### Summary of computed distance to the site's neighbours, substitution energy, change in volume per atom and density of states near the Fermi level for copper-doped crystals

Calculations with r2SCAN, carried out in VASP, gave the distance to the site's neighbours, substitution energy, change in volume per atom and density of states near the Fermi level of 16 copper-doped crystals shown in the table.

<table>
<tr><th>crystal</th><th>crystal structure</th><th>defect</th><th>mean distance to neighbours (Å)</th><th>substitution energy (eV)</th><th>change in volume (%)</th><th>DOS within 0.4 eV of the Fermi level (states/eV per atom)</th></tr>
<tr><td>MgMn</td><td>CsCl type</td><td>Cu-doped, cell of 32 atoms</td><td>2.7513</td><td>0.0</td><td>−0.70</td><td>0.386</td></tr>
<tr><td>IrRu5</td><td>R32</td><td>Cu-doped, cell of 24 atoms</td><td>2.6748</td><td>1.2</td><td>−0.58</td><td>0.845</td></tr>
<tr><td>NbSiAs</td><td>P4/nmm</td><td>Cu-doped, cell of 24 atoms</td><td>2.5556</td><td>1.0</td><td>−0.25</td><td>0.310</td></tr>
<tr><td>Zr3Au</td><td>Pm-3n</td><td>Cu-doped, cell of 32 atoms</td><td>3.0622</td><td>1.7</td><td>−0.41</td><td>0.963</td></tr>
<tr><td>Pt</td><td>fcc</td><td>Cu-doped, cell of 27 atoms</td><td>2.7451</td><td>−0.6</td><td>−0.80</td><td>1.361</td></tr>
<tr><td>YIr2</td><td>cubic Laves</td><td>Cu-doped, cell of 24 atoms</td><td>2.6324</td><td>0.6</td><td>−0.63</td><td>0.646</td></tr>
<tr><td>TiNiSi4</td><td>P4/mmm</td><td>Cu-doped, cell of 24 atoms</td><td>2.3916</td><td>1.6</td><td>0.66</td><td>0.286</td></tr>
<tr><td>ThNi2B2C</td><td>I4/mmm</td><td>Cu-doped, cell of 30 atoms</td><td>2.1681</td><td>0.8</td><td>0.66</td><td>0.480</td></tr>
<tr><td>AlPtMo6</td><td>Pm-3</td><td>Cu-doped, cell of 32 atoms</td><td>2.7540</td><td>1.4</td><td>−0.69</td><td>0.636</td></tr>
<tr><td>CaPt2</td><td>cubic Laves</td><td>Cu-doped, cell of 24 atoms</td><td>2.6343</td><td>1.0</td><td>−0.69</td><td>0.553</td></tr>
<tr><td>TiCrP</td><td>P-62m</td><td>Cu-doped, cell of 27 atoms</td><td>2.6427</td><td>0.6</td><td>0.54</td><td>0.509</td></tr>
<tr><td>AlCo</td><td>CsCl type</td><td>Cu-doped, cell of 32 atoms</td><td>2.4788</td><td>1.1</td><td>0.91</td><td>0.467</td></tr>
<tr><td>Ti3Au</td><td>Pm-3n</td><td>Cu-doped, cell of 32 atoms</td><td>2.8152</td><td>1.5</td><td>−0.71</td><td>1.024</td></tr>
<tr><td>MnPd</td><td>CsCl type</td><td>Cu-doped, cell of 32 atoms</td><td>2.6550</td><td>0.5</td><td>−0.83</td><td>0.454</td></tr>
<tr><td>Zr2Ir</td><td>I4/mcm</td><td>Cu-doped, cell of 24 atoms</td><td>2.8057</td><td>2.0</td><td>−1.34</td><td>1.052</td></tr>
<tr><td>AlB2</td><td>P6/mmm</td><td>Cu-doped, cell of 24 atoms</td><td>2.3836</td><td>0.5</td><td>−0.26</td><td>0.114</td></tr>
</table>

The density of states near the Fermi level was highest for Cu-doped Pt (1.361 states/eV per atom) and lowest for Cu-doped AlB2 (0.114 states/eV per atom). The distance to the site's neighbours tended to be larger where the density of states near the Fermi level was higher, with some exceptions. The trend was broken by Cu-doped YIr2 and Cu-doped MgMn: although the density of states near the Fermi level was higher for Cu-doped YIr2 (0.646 states/eV per atom) than for Cu-doped MgMn (0.386 states/eV per atom), the distance to the site's neighbours of Cu-doped YIr2 was smaller, at 2.6324 Å against 2.7513 Å. Cu-doped ThNi2B2C and Cu-doped NbSiAs also ran counter to the tendency, in that Cu-doped ThNi2B2C had a higher density of states near the Fermi level than Cu-doped NbSiAs (0.480 states/eV per atom and 0.310 states/eV per atom, respectively) but a distance to the site's neighbours that was smaller (2.1681 Å compared with 2.5556 Å).

The defects carried no charge, and the pure elements served as the reference for exchanged atoms in their energies.